## Density and mean nearest-neighbour distance of crystals that contain germanium

UPET 0.3.1 calculations with PET-OMAD-S+D3(BJ) supplied the density and mean nearest-neighbour distance of the 11 crystals that contain germanium tabulated below. Unlike the other columns, the mean atomic mass requires no calculation beyond the formula.

```
crystal          density (g/cm³)  mean nearest-neighbour distance (Å)  mean atomic mass (u)
OsGe (P2_13)                15.6                               2.4315                131.43
AlGeP (P3m1)                 3.5                               2.3516                 43.53
Co2SiGe (P2_1)               8.3                               2.3060                 54.65
Si3Ge3SnC (Cm)               4.8                               2.1203                 54.11
HfGe3O8 (Cmmm)               7.2                               1.9073                 43.70
Si2GeC3 (P3m1)               4.3                               1.8863                 27.47
MgGeN2 (R3m)                 4.4                               1.8672                 31.24
MgGeO3 (P4mm)                4.3                               1.8515                 28.99
HfSi2GeO8 (Pm)               6.5                               1.8272                 36.27
WSi2GeO8 (Pm)                6.8                               1.8186                 36.72
Si2Ge3SnN8 (Pm)              4.9                               1.7863                 36.06
```

In most cases, a crystal whose density is higher also has a higher mean atomic mass. MgGeN2 runs against this tendency: its density of 4.4 g/cm³ is higher than that of AlGeP (3.5 g/cm³), yet its mean atomic mass, 31.24 u, is lower than the 43.53 u of AlGeP. Density is mean atomic mass over volume per atom. The atoms of AlGeP are heavier than those of MgGeN2, but each takes up 20.69 Å³ rather than 11.72 Å³, so AlGeP ends up less dense.